Calculated densities of states near the Fermi level across crystals of space group I4/mcm

Calculations with PBEsol in FLEUR MaX-R8.1 supplied the densities of states near the Fermi level shown here for 13 crystals of space group I4/mcm. Before the calculations, each structure was relaxed with r2SCAN. The mean atomic mass needs no calculation beyond the formula itself.

```
crystal,DOS within 0.2 eV of the Fermi level (states/eV per atom),mean atomic mass (u)
Ti2Rh,1.612,66
Zr2Al,1.131,70
Ta2Ni,0.996,140
Cr2B,0.875,38
Ta2Rh,0.727,155
Mo2B,0.714,68
WSb2,0.676,142
AgAuI2,0.658,140
RuSn2,0.658,113
WAs2,0.615,111
CuAgI2,0.555,106
Ta2B,0.469,124
Al2Cu,0.339,39
```

At 1.612 states/eV per atom, the density of states near the Fermi level of Ti2Rh is the highest listed. Al2Cu sits at the other end with 0.339 states/eV per atom. In this set, knowing the mean atomic mass of a crystal says little about its density of states near the Fermi level.